# Point defects in crystals that contain oxygen: maximum atomic spin moment and gap between filled and empty levels

Table of maximum atomic spin moment and gap between filled and empty levels for 6 point defects in crystals that contain oxygen. The calculations were done in the unnamed code with r2SCAN. Before these calculations, all structures had been relaxed with PBE.

<table>
<tr><th>crystal</th><th>crystal structure</th><th>defect</th><th>max. spin moment of an atom (μB)</th><th>gap between filled and empty levels (eV)</th></tr>
<tr><td>Sc2P3H3O9</td><td>P6_3/m</td><td>Sc vacancy, cell of 33 atoms</td><td>0.45</td><td>0.45</td></tr>
<tr><td>ZrTi3O8</td><td>C222</td><td>Ti vacancy (site 2 of 2), cell of 35 atoms</td><td>0.99</td><td>0.02</td></tr>
<tr><td>MgZnCdO3</td><td>P3m1</td><td>Cu-doped, cell of 24 atoms</td><td>0.66</td><td>0.94</td></tr>
<tr><td>Sc2ZnGeO6</td><td>R3</td><td>Sc vacancy (site 2 of 2), cell of 39 atoms</td><td>0.63</td><td>0.74</td></tr>
<tr><td>LaGd3O6</td><td>Pm</td><td>Gd vacancy (site 2 of 3), cell of 29 atoms</td><td>6.83</td><td>0.00</td></tr>
<tr><td>PbO</td><td>–</td><td>Pb vacancy, sheet, cell of 35 atoms</td><td>0.13</td><td>0.00</td></tr>
</table>

Sorting by gap between filled and empty levels leaves the maximum atomic spin moment column without any clear trend.